The table lists the effective hole mass, density, mean nearest-neighbour distance and formation energy of 11 crystals that contain selenium. All values were calculated with rev-vdW-DF2 in VASP 6.6.1.

```
crystal      structure  hole mass (mₑ)  density (g/cm³)  mean nearest-neighbour distance (Å)  formation energy (eV/atom)
W2Te3Se          P-6m2           0.602            9.501                                 2.69                     −0.1541
W4Se5O3             Cm           0.790            9.308                                 2.25                     −1.0279
WSeS              C2/m           0.812            8.419                                 2.46                     −0.7594
Pb4TeSe3          P4mm           0.262            8.047                                 3.04                     −0.5073
HgWSeO6        P-42_1m           1.689            7.462                                 1.84                     −1.3069
Bi6Te3Se4S2       C2/m           0.244            7.377                                 2.90                     −0.3128
Mo4TeSe7            Cm           1.112            6.971                                 2.56                     −0.6217
Mo4Se7S           P3m1           1.208            6.653                                 2.52                     −0.7227
Ge4Te3Se            Pm           0.144            5.851                                 2.77                     −0.1313
Ge6Sn2Se5S3         Pm           0.345            5.103                                 2.55                     −0.3447
Ge2SeS          Pmn2_1           0.301            4.797                                 2.52                     −0.3144
```

Crystals with a larger mean nearest-neighbour distance mostly have a higher formation energy as well. This is a trend, not a strict rule. The trend does not hold for Pb4TeSe3 and W2Te3Se. Pb4TeSe3 has a mean nearest-neighbour distance of 3.04 Å and W2Te3Se one of 2.69 Å. Still, the formation energy of Pb4TeSe3 is lower: −0.5073 eV/atom against −0.1541 eV/atom.